The table below lists the electron affinity, band gap and ionisation energy of 6 films that contain bismuth, as calculated with RPBE in VASP 6.6.1. The structures used here had previously been relaxed with PBE.

| crystal | crystal structure | film | electron affinity (eV) | band gap (eV) | ionisation energy (eV) |
|---|---|---|---|---|---|
| BiAsO4(001) | I4_1/a | 8.9 Å | 4.6 | 2.6 | 7.18 |
| Ge2BiSbTe5(010) | Cm | 12.3 Å | 3.9 | 0.7 | 4.58 |
| InBi(110) | zinc blende | 9.7 Å | 3.8 | 0.2 | 4.04 |
| Na2Bi2TeS3(010) | Cm | 10.4 Å | 3.6 | 1.0 | 4.63 |
| CuBiSeO(100) | P4/nmm | 4.0 Å | 3.3 | 0.5 | 3.78 |
| Li3Bi(0001) | P6_3/mmc | 17.0 Å | 2.3 | 0.7 | 2.93 |

The electron affinity and the ionisation energy generally rose together: a larger electron affinity mostly went with a higher ionisation energy. One exception was Ge2BiSbTe5(010), whose electron affinity of 3.9 eV was larger than the 3.6 eV of Na2Bi2TeS3(010), while its ionisation energy, 4.58 eV, was lower than that of Na2Bi2TeS3(010), 4.63 eV. Of the crystals in the table, BiAsO4(001) had the highest ionisation energy, at 7.18 eV, and Li3Bi(0001) the lowest, at 2.93 eV.